# Mean nearest-neighbour distance, density, density of states near the Fermi level and formation energy of crystals that contain nitrogen

Here we consider 9 crystals that contain nitrogen and report their mean nearest-neighbour distance, density, density of states near the Fermi level and formation energy, which were calculated at the WC level with GPAW.

| crystal | structure | mean nearest-neighbour distance (Å) | density (g/cm³) | DOS within 0.2 eV of the Fermi level (states/eV per atom) | formation energy (eV/atom) |
|---|---|---|---|---|---|
| VN | rock salt | 2.047 | 6.29 | 0.820 | −1.106 |
| GaFe3N | Pm-3m | 2.005 | 8.21 | 1.066 | −0.226 |
| Ta2NbCN2 | P-6m2 | 2.217 | 12.60 | 0.402 | −1.000 |
| TiTa2CN2 | P-6m2 | 2.196 | 11.77 | 0.697 | −1.044 |
| ZnAgN | half-Heusler | 2.339 | 7.89 | 0.233 | 0.760 |
| ZrN | rock salt | 2.274 | 7.43 | 0.324 | −1.949 |
| InN | rock salt | 2.324 | 8.53 | 0.021 | 0.179 |
| Cr3GaN | Pm-3m | 2.052 | 7.32 | 1.010 | −0.333 |
| Ta2WCN2 | P-6m2 | 2.187 | 15.19 | 0.273 | −0.741 |

At one end of the range stands GaFe3N, with a density of states near the Fermi level of 1.066 states/eV per atom, and at the other InN, with 0.021 states/eV per atom. A larger mean nearest-neighbour distance generally goes along with a lower density of states near the Fermi level in this set. An example of an exception is provided by Ta2NbCN2 and Ta2WCN2. The mean nearest-neighbour distance is larger for Ta2NbCN2 (2.217 Å) than for Ta2WCN2 (2.187 Å), but the density of states near the Fermi level is higher for Ta2NbCN2, at 0.402 states/eV per atom against 0.273 states/eV per atom. Although the mean nearest-neighbour distance of TiTa2CN2 (2.196 Å) is close to that of Ta2WCN2 (2.187 Å), the density of states near the Fermi level is quite different: 0.697 states/eV per atom for TiTa2CN2 against 0.273 states/eV per atom for Ta2WCN2.

The calculations leave open whether all of these crystals can be made. Several exist, so far, only on paper.